## Crystals that contain zirconium compared by electron–phonon coupling constant, shear modulus and phonon-limited resistivity at 300 K

For this comparison I took 8 crystals that contain zirconium and calculated their electron–phonon coupling constant, shear modulus and phonon-limited resistivity at 300 K with PBEsol, using the unnamed plane-wave code.

| crystal | structure | electron–phonon coupling λ | shear modulus (GPa) | resistivity from phonons at 300 K (μΩ cm) |
|---|---|---|---|---|
| ZrHfN2 | P4/mmm | 0.701 | 164.33 | 11 |
| Zr3HfN4 | I4/mmm | 0.684 | 162.34 | 12 |
| ZrAlWC | P6_3mc | 0.427 | 116.54 | 34 |
| ZrNbMoC2 | R3m | 0.350 | 128.03 | 24 |
| Zr3C2N | P-3m1 | 0.303 | 183.38 | 12 |
| Zr6C5 | C2/m | 0.249 | 148.39 | 19 |
| ZrTiC2 | P4/mmm | 0.239 | 174.61 | 21 |
| ZrTe | NiAs type | 0.198 | 66.20 | 30 |

The shear moduli range from 66.20 GPa for ZrTe up to 183.38 GPa for Zr3C2N. Crystals with a higher shear modulus mostly turn out to have a lower phonon-limited resistivity at 300 K. The rule does not hold for ZrTiC2 compared with Zr3HfN4. Its shear modulus is higher (174.61 GPa versus 162.34 GPa), but its phonon-limited resistivity at 300 K is higher (21 μΩ cm versus 12 μΩ cm). The 3 crystals that contain nitrogen have a mean shear modulus of 170.02 GPa, the others one of 126.75 GPa.